Crystals of four elements and their band gap and effective hole mass

The table holds 6 crystals of four elements. It lists their band gap and effective hole mass. GPAW was used to compute these with PBEsol. The crystal structures were relaxed beforehand with r2SCAN+D3(BJ). The column for mean atomic mass needs no calculation. It follows directly from the formula.

| crystal | structure | band gap (eV) | hole mass (mₑ) | mean atomic mass (u) |
|---|---|---|---|---|
| GaInTeSe | R3m | 0.445 | 0.157 | 97.78 |
| Ga2In2Se3S | P3m1 | 0.593 | 0.351 | 79.76 |
| Pt2SnSe4S2 | C2 | 0.687 | 0.618 | 98.76 |
| Mo3TeSeS4 | Cm | 0.795 | 0.924 | 69.18 |
| ScSbTe2Se | P2_1/m | 0.803 | 0.504 | 100.18 |
| BiSbTeSe2 | R3m | 0.511 | 0.267 | 123.26 |

The band gap mostly grows with the effective hole mass. A few crystals may break this pattern. An exception: Pt2SnSe4S2 has an effective hole mass of 0.618 mₑ, above the 0.504 mₑ of ScSbTe2Se. Its band gap, 0.687 eV, is smaller than the 0.803 eV of ScSbTe2Se. The largest band gap belongs to ScSbTe2Se, with 0.803 eV. The smallest belongs to GaInTeSe, with 0.445 eV.

Measured band gaps are usually larger than those from PBEsol.